We look at 8 crystals of space group P-3m1 that contain tellurium in this table. The density of states near the Fermi level and net spin moment per atom were calculated with PBE, using GPAW. No calculation is behind the mean atomic mass. You can read it off the formula.

| crystal | mean atomic mass (u) | DOS within 0.2 eV of the Fermi level (states/eV per atom) | net moment per atom (μB) |
|---|---|---|---|
| MnCrTe2 | 90.5 | 0.62 | 1.89 |
| Mn3CoTe4 | 91.8 | 0.78 | 1.64 |
| CaMn3Te4 | 89.4 | 0.52 | 1.62 |
| Mn3ZnTe4 | 92.6 | 0.62 | 1.52 |
| Mn3HgTe4 | 109.5 | 0.47 | 1.37 |
| MnZnTe2 | 93.9 | 0.43 | 1.19 |
| CrGeTe2 | 95.0 | 0.36 | 1.00 |
| MnNiTe2 | 92.2 | 0.53 | 0.83 |

In most cases a higher density of states near the Fermi level goes with a larger net spin moment per atom. Take MnNiTe2 and Mn3HgTe4. The density of states near the Fermi level of MnNiTe2 is higher, 0.53 states/eV per atom against 0.47 states/eV per atom. But its net spin moment per atom is smaller, 0.83 μB against 1.37 μB.